13 crystals that contain sulfur. Columns: elastic constant C11, shear modulus and volume per atom. Values calculated with PBEsol, run in the unnamed code.

```
crystal	C11 (GPa)	shear modulus (GPa)	volume per atom (Å³)
MgGeS3 (R-3)	135.7	34	18.82
Sr2Cu2SeSF2 (P4mm)	139.1	35	16.92
CoNiS2 (R-3m)	129.9	36	14.63
ReTeS (F-43m)	134.7	47	21.00
Zn2Cd3Te3S2 (R3m)	72.3	17	27.76
Ge3TeSeS (P3m1)	115.2	29	22.38
Pb2SeS (R-3m)	96.7	31	27.03
Li3TaSe3S (R3m)	17.2	6	29.20
Sn2PbSe2S (P3m1)	97.3	32	26.10
Cd5Se2S3 (I-4m2)	85.8	17	26.02
Ba2FeHgS4 (P4/mmm)	86.5	12	27.29
ZrSiS (P4/nmm)	265.4	95	16.56
Hg6SeS5 (P3m1)	79.7	15	25.94
```

Crystals with a larger volume per atom mostly have a lower elastic constant C11. Pb2SeS vs Hg6SeS5: the volume per atom of Pb2SeS is larger (27.03 Å³ vs 25.94 Å³), its elastic constant C11 higher (96.7 GPa vs 79.7 GPa). Contrary to the trend.